### Effective hole mass and effective electron mass in a set of single layers

This table covers effective hole mass and effective electron mass for 15 single layers. The numbers come from calculations. They were run in FLEUR MaX-R8.1 with PBE. The crystal structures were relaxed beforehand with PBEsol.

```
crystal   hole mass (mₑ)  electron mass (mₑ)
ScBCO                0.4               1.075
NaBiCl4              2.3               0.600
LiBiCl4              1.2               0.513
GaBCO                0.4               0.487
MoS2                 0.6               0.460
PbCl2                1.9               0.425
WO2                  0.8               0.372
WTe2                 0.4               0.317
PbIBr                1.4               0.298
SnIBr                1.1               0.287
GaTe                 2.2               0.280
LaLuGeI2             0.4               0.278
InS                  3.7               0.246
InI                  0.2               0.219
GaSe                 3.2               0.157
```

In this set, the effective hole mass does not follow the effective electron mass in any clear way. Averages help here. The 3 crystals that contain oxygen reach a mean effective electron mass of 0.645 mₑ. The rest give a mean of 0.340 mₑ. GaTe and LaLuGeI2 are close in effective electron mass, with 0.280 mₑ and 0.278 mₑ. They differ clearly in effective hole mass. The values are 2.2 mₑ and 0.4 mₑ. Among these crystals, ScBCO has the largest effective electron mass. GaSe has the smallest one.